Below are the defect formation energy and density of states near the Fermi level of 9 tungsten vacancies. Every value was computed with PBE+D3(BJ) using VASP 6.6.1.

| crystal | crystal structure | defect | defect formation energy (eV) | DOS within 0.4 eV of the Fermi level (states/eV per atom) |
|---|---|---|---|---|
| TaW2MoS8 | P-6m2 | W vacancy, cell of 35 atoms | 6.4 | 0.378 |
| TaW3Se8 | P-6m2 | W vacancy (site 1 of 2), cell of 35 atoms | 5.0 | 0.442 |
| TaWSeS3 | P3m1 | W vacancy, cell of 23 atoms | 5.2 | 0.606 |
| TaWSe2S2 | P3m1 | W vacancy, cell of 23 atoms | 5.2 | 0.633 |
| NbWS4 | R3m | W vacancy, cell of 23 atoms | 6.3 | 0.650 |
| NbW3Se6S2 | Cm | W vacancy (site 1 of 3), cell of 23 atoms | 4.8 | 0.466 |
| W3MoTe8 | Pm | W vacancy (site 1 of 3), cell of 23 atoms | 1.8 | 0.463 |
| TaWTeS3 | P3m1 | W vacancy, cell of 23 atoms | 3.3 | 0.542 |
| WTe2 | Pmn2_1 | W vacancy (site 1 of 2), cell of 23 atoms | 1.5 | 0.448 |

Of all the entries, the W vacancy in TaW2MoS8 comes out with the highest defect formation energy (6.4 eV) and the W vacancy in WTe2 with the lowest defect formation energy (1.5 eV). The table shows no clear relationship between the density of states near the Fermi level and the defect formation energy. For the defect energies, the defects are neutral and the pure elements serve as the source and sink of atoms.